This section looks at 12 point defects in crystals that contain yttrium. For each of them, the maximum gap near the Fermi level and substitution energy were calculated with PBE, using CP2K 2026.2.

| crystal | crystal structure | defect | max. gap near the Fermi level (eV) | substitution energy (eV) |
|---|---|---|---|---|
| YScIn2N4 | R-3m | O-doped, cell of 32 atoms | 1.6 | -1.78 |
| YSc2AlN4 | P2/m | Zr-doped, cell of 32 atoms | 0.3 | -0.95 |
| YTaO4 | P2/c | Lu-doped, cell of 24 atoms | 4.1 | 0.27 |
| LaYAl2O6 | R32 | Lu-doped, cell of 40 atoms | 4.8 | 0.39 |
| NaYF4 | R-3m | Sc-doped, cell of 24 atoms | 5.9 | 0.95 |
| YPtSb | half-Heusler | Hf-doped, cell of 24 atoms | 0.2 | 1.21 |
| LaY2ScO6 | R3 | Zr-doped, cell of 30 atoms | 3.8 | 1.61 |
| YAgF4 | R-3m | Hf-doped, cell of 24 atoms | 2.1 | 2.15 |
| YAl3N4 | C2/m | Ga-doped, cell of 32 atoms | 1.8 | 2.22 |
| YSc2InN4 | I-4m2 | Se-doped, cell of 32 atoms | 0.6 | 2.62 |
| YScInN3 | P3m1 | Sr-doped, cell of 24 atoms | 1.2 | 3.69 |
| YF3 | ReO3 type | In-doped, cell of 32 atoms | 5.6 | 6.65 |

In this table, there is no clear relation between the substitution energy and the maximum gap near the Fermi level. Of the crystals in the table, In-doped YF3 has the highest substitution energy, at 6.65 eV, and O-doped YScIn2N4 has the lowest substitution energy, at -1.78 eV. For the crystals that contain fluorine, 3 in total, the mean substitution energy is 3.25 eV. For the rest it is 1.03 eV. All defects considered here are neutral. Their energies refer to atoms exchanged with the pure elements.